### Computed net spin moments per atom of crystals of space group Cmmm

Using VASP with optB86b-vdW, we calculated the net spin moments per atom of 8 crystals of space group Cmmm, and the results are collected in the table. Before the calculations, each structure was relaxed with r2SCAN. Values of mean atomic mass follow from the formula alone.

<table>
<tr><th>crystal</th><th>mean atomic mass (u)</th><th>net moment per atom (μB)</th></tr>
<tr><td>BaCu3O4</td><td>49.0</td><td>0.067</td></tr>
<tr><td>LaNiPd4</td><td>103.9</td><td>0.099</td></tr>
<tr><td>LaNi4Pd</td><td>80.0</td><td>0.164</td></tr>
<tr><td>LaNi2Pd3</td><td>95.9</td><td>0.178</td></tr>
<tr><td>BaNi3O4</td><td>47.2</td><td>0.246</td></tr>
<tr><td>MnCd2Re5Ge4</td><td>125.1</td><td>0.258</td></tr>
<tr><td>V3WO8</td><td>38.7</td><td>0.414</td></tr>
<tr><td>Mn3Cd2Re3Ge4</td><td>103.2</td><td>0.724</td></tr>
</table>

Among all entries, Mn3Cd2Re3Ge4 shows the largest net spin moment per atom (0.724 μB) and BaCu3O4 the smallest (0.067 μB). Between net spin moment per atom and mean atomic mass, the table shows no evident link.